Computed volume per atom, minimum direct gap and density for a set of crystals that contain indium

Below we give the volume per atom, minimum direct gap and density for 10 crystals that contain indium, as calculated with vdW-DF-cx in SIESTA 5.4.2. We derive the mean atomic mass from each formula, independently of the calculations.

```
crystal	structure	volume per atom (Å³)	mean atomic mass (u)	minimum direct gap (eV)	density (g/cm³)
GaInN2	P3m1	13.792	53.1	0.1	6.398
AlInSbAs	Pmm2	29.092	84.6	0.2	4.830
Zn2In2S5	R3m	22.340	57.9	0.2	4.301
Al2InSbAs2	P3m1	27.392	73.4	0.3	4.449
InCuO2	R-3m	14.031	52.6	0.6	6.224
AlInCu2SeS3	P1	20.813	55.5	0.8	4.428
In2H2C	I-4m2	18.806	48.7	1.1	4.303
Y3InN4	R-3m	14.072	54.7	1.4	6.454
MgIn2O4	spinel	13.258	45.4	1.8	5.689
In2B3N5	Fmm2	11.294	33.2	2.5	4.883
```

In2B3N5 has the largest minimum direct gap in the table (2.5 eV), and GaInN2 has the smallest minimum direct gap (0.1 eV). A higher mean atomic mass mostly goes with a smaller minimum direct gap in this set. One exception is Al2InSbAs2: its mean atomic mass is higher than that of GaInN2 (73.4 u against 53.1 u), yet its minimum direct gap is larger (0.3 eV against 0.1 eV).